### Computed surface energy and mean nearest-neighbour distance of films that contain silicon

21 films that contain silicon, each with its surface energy and mean nearest-neighbour distance. The numbers come from my PET-OMat-S calculations in UPET 0.3.1.

```
crystal,crystal structure,film,surface energy (J/m²),mean nearest-neighbour distance (Å)
PdPtSi4(11-20),R-3m,8.7 Å,0.9,2.50
HfTiSi2(010),Pmc2_1,10.3 Å,2.2,2.52
PtSi(010),Pnma,5.4 Å,1.4,2.41
NiPtSi2(010),Pmc2_1,17.4 Å,1.8,2.33
Ni3Si(111),Cu3Au type,8.0 Å,1.9,2.44
Ni2SiGe(010),P2_1/m,5.0 Å,1.5,2.28
WSiC2(11-20),R3m,7.7 Å,1.9,1.89
TiTaSi4(100),Amm2,7.1 Å,1.8,2.49
HfNiSi2(100),Pmn2_1,3.9 Å,1.4,2.40
NbReSi4(100),C2/m,15.9 Å,1.8,2.57
NiRuSi2(100),P2_1,4.6 Å,2.3,2.33
Ni2Si(010),Pnma,7.4 Å,2.0,2.30
CoSi(001),P2_13,13.2 Å,1.9,2.30
LaPt2Si2(100),P4/nmm,4.3 Å,1.1,2.54
Ru2SiGe(100),P2_1,9.6 Å,1.8,2.46
Si2PbC3(11-20),P3m1,8.2 Å,0.7,1.87
LaMnRuSi2(100),I-4m2,4.1 Å,1.7,2.50
OsSi(001),P2_13,9.5 Å,2.6,2.38
NiPdSi2(010),P2_1/m,3.4 Å,1.3,2.24
TiPdSi2(010),P2_1/m,7.0 Å,1.3,2.44
HfSiS(100),P4/nmm,8.8 Å,1.6,2.56
```

There is no obvious link between the mean nearest-neighbour distance and the surface energy in these data. The mean nearest-neighbour distance is largest for NbReSi4(100), with 2.57 Å, and smallest for Si2PbC3(11-20), with 1.87 Å. The mean nearest-neighbour distance hardly differs between WSiC2(11-20) (1.89 Å) and Si2PbC3(11-20) (1.87 Å). The surface energy does: 1.9 J/m² against 0.7 J/m².